This exercise uses 14 films that contain titanium. Their work function and mean nearest-neighbour distance come from calculations with PBEsol in GPAW 26.7.0.

```
crystal        crystal structure                    film  work function (eV)  mean nearest-neighbour distance (Å)
ZrTi(100)                      –  8 Å, Ti at the surface                 3.2                                2.842
Ti2Ga(11-20)            P6_3/mmc                   9.0 Å                 4.4                                2.625
Ti3Al(0001)             P6_3/mmc                   9.2 Å                 4.3                                2.745
HfTiGe2(010)                Amm2                   3.8 Å                 4.1                                2.664
HfTiSi4(010)                Amm2                   7.2 Å                 4.5                                2.491
TiNbSi2(010)                Cmmm                   6.7 Å                 3.9                                2.573
TiNbC2(11-20)               R-3m                   6.2 Å                 4.0                                2.074
Ti2ZnPd(110)                   –  9 Å, Pd at the surface                 4.2                                2.620
Ti2Al3Co(110)               P4mm                   6.1 Å                 4.2                                2.545
Ti2W3(100)                  C2/m                  12.9 Å                 4.4                                2.616
TiCoSi(110)                    –  8 Å, Ti at the surface                 4.5                                2.297
TiNb(100)                   Cmmm                   9.7 Å                 3.5                                2.724
TiSi(100)                   Pnma                  16.1 Å                 3.0                                2.455
Ti2Ta3C5(110)                  –  8 Å, Ti at the surface                 3.7                                2.006
```

In this table, knowing the work function does not tell us much about the mean nearest-neighbour distance.